## Band gap, energy above the bulk and mean nearest-neighbour distance of sheets that contain selenium: calculated values

The following table presents the band gap, energy above the bulk and mean nearest-neighbour distance of 9 sheets that contain selenium, as calculated with PBE+D3(BJ) using the unnamed plane-wave code.

| crystal | form | band gap (eV) | energy above the bulk (J/m²) | mean nearest-neighbour distance (Å) |
|---|---|---|---|---|
| Pt3Te2Se4 | single layer | 0.00 | 0.83 | 2.579 |
| WMoSe3S | 4 layers | 0.51 | 0.60 | 2.468 |
| TiSe2 | single layer | 0.00 | 0.57 | 2.548 |
| TiPtTeSe3 | single layer | 0.00 | 0.51 | 2.511 |
| NbFeSe4 | single layer | 0.00 | 0.51 | 2.441 |
| BiSb3Te4Se2 | 2 layers | 0.42 | 0.43 | 2.983 |
| Sn3Se2S4 | 2 layers | 1.17 | 0.34 | 2.609 |
| AlGa2In3Se3S3 | single layer | 1.33 | 0.32 | 2.491 |
| InSe | single layer | 1.63 | 0.31 | 2.661 |

The 3 crystals that contain sulfur have a mean band gap of 1.00 eV, while the remaining crystals have a mean of 0.34 eV. The band gap and the energy above the bulk vary largely in opposite directions: a larger band gap usually coincides with a lower energy above the bulk. A counterexample is provided by WMoSe3S and TiPtTeSe3. With a band gap of 0.51 eV, WMoSe3S exceeds the 0.00 eV of TiPtTeSe3 in this respect, yet its energy above the bulk is higher: 0.60 J/m², as opposed to 0.51 J/m² for TiPtTeSe3.